### Results for crystals that contain cobalt: elastic constant C13, minimum optical phonon frequency and elastic constant C11

The table lists elastic constant C13, minimum optical phonon frequency and elastic constant C11 for 7 crystals that contain cobalt, calculated with PET-OMat-S in UPET.

```
crystal     structure  C13 (GPa)  min. optical phonon at Γ (cm⁻¹)  C11 (GPa)
Cr3CoNiPd        P4mm     107.79                              108        128
Fe2CoPd        I4/mmm     142.61                              118        161
CoCu4AgSn2        R3m      76.35                               33        164
AlInCo2Cu2      P-6m2      58.68                              −76        192
MnCo2RuPb2      P-3m1     100.06                               89        207
Co2IrRuSi8        R3m     132.01                               63        208
Co2Ni3Si10     I4/mmm     124.23                               85        223
```

- In most pairs of crystals, the one with the higher minimum optical phonon frequency also has the higher elastic constant C13.
- The tendency does not hold for Cr3CoNiPd and Co2IrRuSi8. Although the minimum optical phonon frequency of Cr3CoNiPd is higher (108 cm⁻¹ compared with 63 cm⁻¹), its elastic constant C13 of 107.79 GPa is lower than the 132.01 GPa of Co2IrRuSi8.
- The minimum optical phonon frequency ranges from −76 cm⁻¹ for AlInCo2Cu2 to 118 cm⁻¹ for Fe2CoPd.

The phonon frequencies are tabulated below. Negative values in the table represent imaginary frequencies, so a structure that shows them is not stable as given.